### Electron affinity and minimum direct gap of films with (001) faces, calculated values

For 11 films with (001) faces, the electron affinity and minimum direct gap listed here were obtained from calculations with SCAN, carried out in VASP. Before these calculations, the structures were relaxed with a different method, PBEsol.

| crystal | crystal structure | film | electron affinity (eV) | minimum direct gap (eV) |
|---|---|---|---|---|
| KF(001) | rock salt | 10.6 Å | 0.34 | 6.05 |
| NaF(001) | rock salt | 9.3 Å | 0.68 | 6.55 |
| NaCl(001) | rock salt | 14.0 Å | 1.15 | 5.91 |
| RbBr(001) | rock salt | 17.0 Å | 1.20 | 4.93 |
| MgO(001) | rock salt | 12.6 Å | 1.24 | 4.26 |
| KI(001) | rock salt | 17.5 Å | 1.27 | 4.69 |
| Sc3Al2N5(001) | Immm | 22.8 Å | 2.27 | 0.92 |
| ZrO2(001) | I4_1/amd | 13.3 Å | 2.54 | 3.78 |
| PbTe(001) | rock salt | 9.7 Å | 3.72 | 0.85 |
| TiO2(001) | – | 14 Å, O at the surface | 3.83 | 3.16 |
| PtP2(001) | Pa-3 | 5.7 Å | 4.98 | 0.63 |

The minimum direct gap ranges from 0.63 eV for PtP2(001) to 6.55 eV for NaF(001). Taken as a whole, the table shows a smaller electron affinity for crystals whose minimum direct gap is larger. An exception is found in NaF(001) and KF(001). The minimum direct gap of NaF(001) is larger (6.55 eV against 6.05 eV), but its electron affinity, at 0.68 eV, is larger than that of KF(001), at 0.34 eV.